Calculated values of elastic constant C12, density of states near the Fermi level and minimum optical phonon frequency are given for 6 crystals that contain selenium. The calculations used r2SCAN+rVV10 in the unnamed plane-wave code.

```
crystal,structure,C12 (GPa),DOS within 0.2 eV of the Fermi level (states/eV per atom),min. optical phonon at Γ (cm⁻¹)
ZnCoSe2,P-4m2,11.9,0.07,75
Hf3Te5Se,R3,16.8,0.10,58
CaPd5Se,P4/mmm,116.6,0.36,87
Ni2SeS,P-6m2,139.6,0.63,102
Cu2SeS,P-6m2,108.4,0.70,92
TaSe2,P6_3/mmc,56.3,0.77,17
```

The elastic constant C12 of Ni2SeS is the highest in the table, at 139.6 GPa, and that of ZnCoSe2 the lowest, at 11.9 GPa. The minimum optical phonon frequency and the elastic constant C12 broadly move together: crystals with a higher minimum optical phonon frequency generally have a higher elastic constant C12. For ZnCoSe2 and TaSe2 the order is different: ZnCoSe2 has the higher minimum optical phonon frequency (75 cm⁻¹ versus 17 cm⁻¹), while its elastic constant C12 (11.9 GPa) is lower than that of TaSe2 (56.3 GPa).